### Band gap and effective electron mass for crystals that contain tantalum

For 7 crystals that contain tantalum, band gap and effective electron mass were calculated with PBE, using VASP.

```
crystal    structure  band gap (eV)  electron mass (mₑ)
TaGaO4      I4_1/amd            3.6                 1.6
LaTa2AlO8         Cm            3.4                 1.2
Ta2NbPO10       Amm2            3.2                 2.0
TaPb2BiO6       Amm2            1.8                 0.6
Ta2Mn2O7       Fd-3m            1.4                 0.4
TaHO2         P4/mmm            1.3                 0.5
TaN           I4_1md            0.6                 0.5
```

The band gap is largest for TaGaO4, at 3.6 eV, and smallest for TaN, at 0.6 eV. A larger band gap is mostly found in crystals whose effective electron mass is larger. An exception: TaN has a larger effective electron mass than Ta2Mn2O7 (0.5 mₑ against 0.4 mₑ), while its band gap is smaller (0.6 eV against 1.4 eV).